**Mean nearest-neighbour distance, density and maximum zone-centre phonon frequency without LO shift of crystals of two elements**

For 11 crystals of two elements, the mean nearest-neighbour distance, density and maximum zone-centre phonon frequency without LO shift were calculated with SevenNet-0 using SevenNet 0.13.0 and are given below.

| crystal | mean nearest-neighbour distance (Å) | density (g/cm³) | max. phonon at Γ, no LO shift (cm⁻¹) |
|---|---|---|---|
| NaCa (P4/mmm) | 3.84 | 1.30 | 123 |
| Si7Ge (P-4m2) | 2.37 | 2.69 | 405 |
| Al4Cd (R-3m) | 2.85 | 4.08 | 262 |
| TiFe (CsCl type) | 2.56 | 6.67 | 217 |
| Zn2Ag (I4/mcm) | 2.63 | 7.65 | 208 |
| Pt3Si7 (Im-3m) | 2.47 | 8.21 | 408 |
| FeNi3 (Cu3Au type) | 2.50 | 8.72 | 293 |
| NbMo2 (I4/mmm) | 2.75 | 9.42 | 190 |
| FePd (CsCl type) | 2.64 | 9.46 | 164 |
| La3Au4 (R-3) | 3.07 | 10.93 | 102 |
| WAs2 (P6_222) | 2.73 | 11.51 | 200 |

As a rule, crystals whose mean nearest-neighbour distance is larger have a lower maximum zone-centre phonon frequency without LO shift. The tendency is not followed by Al4Cd and FePd. Although the mean nearest-neighbour distance of Al4Cd is larger (2.85 Å against 2.64 Å), its maximum zone-centre phonon frequency without LO shift is higher than that of FePd (262 cm⁻¹ against 164 cm⁻¹). The maximum zone-centre phonon frequency without LO shift ranges from 102 cm⁻¹ for La3Au4 to 408 cm⁻¹ for Pt3Si7.